The table below lists the band gap and lattice parameter c of 6 crystals of space group Pbcn, calculated with PBE in the unnamed code.

```
crystal  band gap (eV)  c (Å)
Al2O3              5.3   4.99
BiPO4              3.2   5.27
TaBiO4             3.0   5.22
BiVO4              2.5   5.39
SnO2               1.0   5.31
SnS2               0.0   6.43
```

Lattice parameter c and band gap run roughly against each other: the crystals with a larger lattice parameter c mostly have a smaller band gap. A counterexample is given by BiPO4 and TaBiO4. Although BiPO4 has the larger lattice parameter c (5.27 Å against 5.22 Å), a larger band gap is obtained for it (3.2 eV against 3.0 eV). Similar lattice parameter c does not mean similar band gap here: BiPO4 and SnO2 are at 5.27 Å and 5.31 Å in lattice parameter c, but at 3.2 eV and 1.0 eV in band gap.